### Point defects in crystals that contain ruthenium: substitution energy and maximum atomic spin moment

The table below lists the substitution energy and maximum atomic spin moment of 13 point defects in crystals that contain ruthenium, calculated with PBE in VASP 6.6.1.

| crystal | crystal structure | defect | substitution energy (eV) | max. spin moment of an atom (μB) |
|---|---|---|---|---|
| ZrRuO4 | Cmmm | Nb-doped, cell of 24 atoms | -5.589 | 1.31 |
| Sr2HfRuO6 | C2/m | La-doped, cell of 40 atoms | -1.395 | 1.26 |
| Ba2NbRuO6 | Fm-3m | La-doped, cell of 40 atoms | -1.096 | 0.59 |
| AlNiCuRu | F-43m | Ga-doped, cell of 32 atoms | -0.755 | 0.37 |
| Co3RuSi3Ge | R3 | Pt-doped, cell of 32 atoms | 0.243 | 0.21 |
| Ru2SiGe | P2_1 | Co-doped, cell of 32 atoms | 0.329 | 0.80 |
| Ru4Si3Ge | R3 | Mn-doped, cell of 32 atoms | 0.515 | 1.11 |
| Ti2RuRe | Heusler | Cr-doped, cell of 32 atoms | 0.595 | 2.50 |
| RuP2 | Pnnm | Mn-doped, cell of 24 atoms | 0.647 | 1.07 |
| Al6Co5Ru | P4/mmm | Mn-doped, cell of 24 atoms | 0.973 | 2.16 |
| Al4CuRu | P4/nmm | Mn-doped, cell of 24 atoms | 1.417 | 2.46 |
| TaAlRu2 | P4/mmm | Mo-doped, cell of 32 atoms | 1.481 | 0.48 |
| BaSrRu2O6 | Amm2 | N-doped, cell of 30 atoms | 2.079 | 0.44 |

The substitution energy ranges from -5.589 eV for Nb-doped ZrRuO4 to 2.079 eV for N-doped BaSrRu2O6. For the crystals considered here, the maximum atomic spin moment and the substitution energy vary largely independently of each other. The mean substitution energy is -1.500 eV for the 4 crystals that contain oxygen and 0.605 eV for those that do not. The defect energies refer to neutral defects, with atoms exchanged with the pure elements.